### Crystals that contain carbon: minimum direct gaps

For 8 crystals that contain carbon, the minimum direct gaps were calculated with PBE0@PBE using GPAW, and the results are collected below. All calculations start from structures that had already been relaxed with LDA. Keep in mind that the mean atomic mass comes straight from the formula, not from the calculations.

| crystal | structure | minimum direct gap (eV) | mean atomic mass (u) |
|---|---|---|---|
| SnC | wurtzite | 2.5 | 65.4 |
| GeC | P6_3mc | 5.2 | 42.3 |
| GeC | R-3m | 3.4 | 42.3 |
| SnC3O8 | C2/m | 3.2 | 23.6 |
| SiC | zinc blende | 6.4 | 20.0 |
| SiC | R-3m | 3.3 | 20.0 |
| Si2CO6 | C2 | 9.4 | 18.2 |
| CO2 | P4_12_12 | 10.0 | 14.7 |

The minimum direct gap mostly falls as the mean atomic mass rises. It does not hold for GeC (P6_3mc) and SiC (R-3m). Here the crystal with the higher mean atomic mass, GeC (P6_3mc) (42.3 u against 20.0 u), is also the one whose minimum direct gap is larger (5.2 eV against 3.3 eV). Averaged over the 3 crystals that contain oxygen, the minimum direct gap is 7.5 eV. For the rest it is 4.2 eV. CO2 has the largest minimum direct gap in the table, at 10.0 eV, and SnC the smallest, at 2.5 eV.